This table gives the cohesive energies of 7 crystals that contain sulfur. The figures were calculated, using PBEsol within VASP. The crystal structures had been relaxed beforehand with a different method, AFQMC. We include the mean atomic mass for comparison, but it is derived from the formula rather than from the calculations.

```
crystal	structure	cohesive energy (eV/atom)	mean atomic mass (u)
PbS	rock salt	3.90	119.63
CdS	zinc blende	2.91	72.23
CdS	rock salt	2.83	72.23
ZnS	zinc blende	3.29	48.72
MgS	rock salt	4.03	28.18
MgS	zinc blende	3.95	28.18
BeS	zinc blende	4.79	20.54
```

For the cohesive energy, the extremes are BeS (4.79 eV/atom) and CdS (rock salt) (2.83 eV/atom), the former being the highest and the latter the lowest. The cohesive energy and the mean atomic mass tend to move in opposite directions: a higher cohesive energy mostly goes with a lower mean atomic mass.

The trend does not hold for PbS and CdS (zinc blende). Although the cohesive energy of PbS is higher (3.90 eV/atom against 2.91 eV/atom), its mean atomic mass of 119.63 u is higher than the 72.23 u of CdS (zinc blende). The crystals PbS and MgS (zinc blende) have nearly the same cohesive energy (3.90 eV/atom and 3.95 eV/atom) but clearly different mean atomic masses (119.63 u and 28.18 u).